## Point defects in crystals that contain hafnium: change in volume per atom, density of states near the Fermi level and distance to the site's neighbours

Recorded below are the change in volume per atom, density of states near the Fermi level and distance to the site's neighbours of 8 point defects in crystals that contain hafnium. Every value was calculated with LDA using GPAW.

| crystal | crystal structure | defect | change in volume (%) | DOS within 0.4 eV of the Fermi level (states/eV per atom) | mean distance to neighbours (Å) |
|---|---|---|---|---|---|
| Zr5Hf3N8 | P-6m2 | 16.7% Ti | -1.07 | 0.254 | 2.18 |
| HfTaC2 | R-3m | Y-doped, cell of 28 atoms | 1.44 | 0.261 | 2.35 |
| HfSnTeSe3 | P3m1 | 16.7% Cl | 0.99 | 0.286 | 2.83 |
| HfTiSi4 | Amm2 | 25% Ga | 2.25 | 0.289 | 2.65 |
| Hf2SnC | P6_3/mmc | 25% Zr | 0.82 | 0.344 | 2.28 |
| Hf3Si3P8 | Imm2 | Ta-doped, cell of 28 atoms | -1.65 | 0.362 | 2.50 |
| Hf2Al3Au | R-3m | 25% Zr | 0.49 | 0.642 | 3.09 |
| HfV2 | cubic Laves | 12.5% W | -1.59 | 1.606 | 2.94 |

Sorting the table by density of states near the Fermi level shows the distance to the site's neighbours increasing for the most part. An exception is Hf2SnC with 25% Zr: its density of states near the Fermi level is higher than that of HfSnTeSe3 with 16.7% Cl (0.344 states/eV per atom against 0.286 states/eV per atom), yet its distance to the site's neighbours is smaller (2.28 Å against 2.83 Å). No crystal in the table exceeds Hf2Al3Au with 25% Zr in distance to the site's neighbours (3.09 Å), and none falls below Zr5Hf3N8 with 16.7% Ti (2.18 Å).